### Density, formation energy and mean nearest-neighbour distance across crystals of space group Pm

Table entries give the density, formation energy and mean nearest-neighbour distance for 7 crystals of space group Pm. These values come from LDA calculations carried out in SIESTA 5.4.2.

```
crystal         density (g/cm³)  formation energy (eV/atom)  mean nearest-neighbour distance (Å)
ReW2MoSe8                  8.80                     −0.4363                                2.535
ZrHf2Ti3Al2Ni              7.63                     −0.2923                                2.633
CoPt3Si3Ge                11.75                     −0.6413                                2.352
AlGa2In5Te3Se5             5.44                     −0.4204                                2.601
Ti2WMoSi4                  7.25                     −0.5335                                2.490
Si7Ge3PbC5                 4.95                      0.2614                                2.036
AlGaSbP                    4.31                     −0.2507                                2.453
```

The density ranges from 4.31 g/cm³ for AlGaSbP to 11.75 g/cm³ for CoPt3Si3Ge. A higher density usually goes together with a lower formation energy in this table.

ReW2MoSe8 and Ti2WMoSi4 run against this tendency. ReW2MoSe8 has the higher density (8.80 g/cm³ against 7.25 g/cm³), yet its formation energy is higher (−0.4363 eV/atom against −0.5335 eV/atom). Among the 3 entries that contain aluminium, the mean density is 5.79 g/cm³. Among the other entries, it is 8.19 g/cm³.

These calculations say nothing about whether every crystal listed can be made. Some of the crystals exist only on paper.